Formation energy, mean nearest-neighbour distance and density of crystals of space group I4/mcm

We calculated the formation energy, mean nearest-neighbour distance and density of 12 crystals of space group I4/mcm with LDA in the unnamed code. The table gives the values.

| crystal | formation energy (eV/atom) | mean nearest-neighbour distance (Å) | density (g/cm³) |
|---|---|---|---|
| Na2Au | −0.245 | 2.89 | 5.8 |
| Ba3TiO5 | −3.240 | 2.19 | 6.0 |
| Ba3VO5 | −2.986 | 2.17 | 6.2 |
| Ba3GeO5 | −2.825 | 2.16 | 6.4 |
| Li2Au | −0.441 | 2.63 | 7.0 |
| Ba3HfO5 | −3.186 | 2.26 | 7.1 |
| EuTiO3 | −3.580 | 2.04 | 7.3 |
| Al3Mo5 | −0.141 | 2.54 | 7.9 |
| Mo5Si3 | −0.452 | 2.48 | 8.5 |
| Mo5Ge3 | −0.179 | 2.53 | 10.0 |
| Cd2Au | −0.115 | 2.79 | 12.0 |
| Hf2Ir | −0.680 | 2.74 | 16.1 |

A higher formation energy tended to go with a larger mean nearest-neighbour distance in this set. Against this tendency, Mo5Ge3 had a higher formation energy than Hf2Ir (−0.179 eV/atom against −0.680 eV/atom) but a mean nearest-neighbour distance that was smaller (2.53 Å against 2.74 Å). Ba3GeO5 and Ba3TiO5 were a further exception: Ba3GeO5 had the higher formation energy of the two (−2.825 eV/atom against −3.240 eV/atom), yet its mean nearest-neighbour distance was smaller than that of Ba3TiO5 (2.16 Å against 2.19 Å). The 5 crystals that contain oxygen had a mean formation energy of −3.163 eV/atom, against −0.322 eV/atom for the remaining crystals.